A look at outward shift of the neighbours, defect formation energy and maximum shift of a host atom in oxygen vacancies

Using MACE and MACE-MPA-0, we calculated the outward shift of the neighbours, defect formation energy and maximum shift of a host atom for 7 oxygen vacancies, and the table shows the results.

```
crystal,crystal structure,defect,mean outward shift of neighbours (Å),defect formation energy (eV),max. shift of a host atom (Å)
Na3LiAl4O8,C2,"O vacancy (site 3 of 4), cell of 31 atoms",-0.232,6.551,0.58
Sr2TiNbO6,P4/mmm,"O vacancy (next to 2 Nb), cell of 29 atoms",-0.214,5.864,0.22
Mg4ZnCdO6,P2/m,"O vacancy (site 3 of 4), cell of 23 atoms",0.044,7.163,0.06
SmClO,P4/nmm,"O vacancy, cell of 23 atoms",0.049,6.759,0.05
BaSrHf2O6,P4/mmm,"O vacancy (site 1 of 2), cell of 29 atoms",0.072,6.461,0.18
Hf2GeSnO8,Immm,"O vacancy (next to 1 Ge, 1 Hf and 1 Sn), cell of 35 atoms",0.131,4.210,0.41
AlGaIn2O6,Cm,"O vacancy (site 2 of 6), cell of 29 atoms",0.767,4.397,0.89
```

Of all the crystals here, the O vacancy in Mg4ZnCdO6 has the highest defect formation energy (7.163 eV) and the O vacancy in Hf2GeSnO8 the lowest (4.210 eV). The defect formation energy generally moves against the maximum shift of a host atom. Crystals with a larger maximum shift of a host atom mostly show a lower defect formation energy, even if not all of them do. The O vacancy in Na3LiAl4O8 and the O vacancy in Sr2TiNbO6 go against this trend. The O vacancy in Na3LiAl4O8 has the larger maximum shift of a host atom (0.58 Å against 0.22 Å), yet its defect formation energy is higher, at 6.551 eV against 5.864 eV.

The defects here are neutral, and their energies refer to atoms exchanged with the pure elements.